# Comparison of elemental crystals by calculated transverse speed of sound and elastic constant C44

Listed below are the transverse speed of sound and elastic constant C44 of 9 elemental crystals, as calculated with MEAM in LAMMPS.

| crystal | structure | transverse speed of sound (km/s) | C44 (GPa) |
|---|---|---|---|
| Pd | fcc | 2.03 | 71.5 |
| C | diamond | 9.06 | 458.2 |
| Ir | fcc | 3.16 | 269.8 |
| Fe | bcc | 3.32 | 121.5 |
| Al | fcc | 3.29 | 31.6 |
| Co | bcc | 2.99 | 140.7 |
| Co | fcc | 3.16 | 110.2 |
| Pt | fcc | 1.75 | 77.8 |
| Al | hcp | 3.46 | 26.8 |

Within this set, the elastic constant C44 cannot be inferred from the transverse speed of sound, as no clear trend connects the two. The 5 crystals that have the fcc structure have a mean transverse speed of sound of 2.68 km/s, compared with 4.71 km/s for the remaining crystals.